### Results for crystals that contain phosphorus: elastic constant C33 and volume per atom

The table lists elastic constant C33 and volume per atom for 11 crystals that contain phosphorus, calculated with PET-OMAD-S in UPET. The mean atomic mass depends only on the formula of a crystal and is therefore not part of the calculated results.

| crystal | C33 (GPa) | mean atomic mass (u) | volume per atom (Å³) |
|---|---|---|---|
| Cd2PI (P3m1) | 38.72 | 96 | 30.942 |
| Ca2Mg4Bi3P (P3m1) | 60.91 | 84 | 27.213 |
| In4AsP3 (I-42m) | 87.63 | 78 | 26.080 |
| NaPdPSe4 (I4/mcm) | 109.12 | 68 | 25.742 |
| AlIn4P5 (I-4m2) | 94.74 | 64 | 24.311 |
| Ag2PbAsP (P4mm) | 81.06 | 106 | 23.436 |
| Al2GaAs2P (I-4m2) | 103.47 | 51 | 21.985 |
| Zr3Si3P8 (P-6) | 41.31 | 43 | 18.700 |
| Li2PbPN (P4/mmm) | 139.81 | 53 | 15.213 |
| TaReMoP3 (P-6) | 405.15 | 93 | 14.385 |
| AlB2PN2 (P3m1) | 513.21 | 18 | 9.394 |

On the whole, volume per atom and elastic constant C33 move in opposite directions here: where the volume per atom is larger, the elastic constant C33 is mostly lower. The comparison of NaPdPSe4 with Zr3Si3P8 runs against the tendency: the volume per atom of NaPdPSe4 is larger (25.742 Å³ against 18.700 Å³), whereas its elastic constant C33 is higher (109.12 GPa against 41.31 GPa). The highest elastic constant C33 in the table belongs to AlB2PN2 (513.21 GPa), the lowest to Cd2PI (38.72 GPa).